The table lists 12 crystals of space group P-4m2 with their elastic constant C12 and mean nearest-neighbour distance. All values come from PET-OMAD-S calculations run in UPET 0.3.1.

| crystal | C12 (GPa) | mean nearest-neighbour distance (Å) |
|---|---|---|
| TiAlN2 | 95 | 1.93 |
| Si3C | 69 | 2.05 |
| Y3GaN4 | 90 | 2.16 |
| RbTiCuN2 | 88 | 2.19 |
| LuMgAlC2 | 92 | 2.22 |
| Zn4Se3S | 30 | 2.40 |
| ZnCd2HgS4 | 37 | 2.46 |
| Cd3HgS4 | 39 | 2.53 |
| Ga6BiSb5 | 20 | 2.65 |
| Al3GaSb4 | 16 | 2.66 |
| In6BiSb5 | 22 | 2.83 |
| HfAlTlBi2 | 18 | 2.99 |

Now compare the elastic constant C12 with the mean nearest-neighbour distance. Crystals whose elastic constant C12 is higher mostly have a smaller mean nearest-neighbour distance. This is a tendency, not a strict rule. Compare LuMgAlC2 with Si3C. The elastic constant C12 is 92 GPa for LuMgAlC2 and 69 GPa for Si3C. The mean nearest-neighbour distance is 2.22 Å for LuMgAlC2 and 2.05 Å for Si3C. So here the trend breaks, since the mean nearest-neighbour distance of LuMgAlC2 is larger. One more exception involves Cd3HgS4 and Zn4Se3S. On elastic constant C12, Cd3HgS4 is ahead with the higher value: 39 GPa against 30 GPa. On mean nearest-neighbour distance, though, Cd3HgS4 comes out larger: 2.53 Å against 2.40 Å. TiAlN2 has the highest elastic constant C12 here, 95 GPa. Al3GaSb4 has the lowest, 16 GPa. 3 of the crystals contain nitrogen. Their average elastic constant C12 comes to 91 GPa. The other crystals average 38 GPa.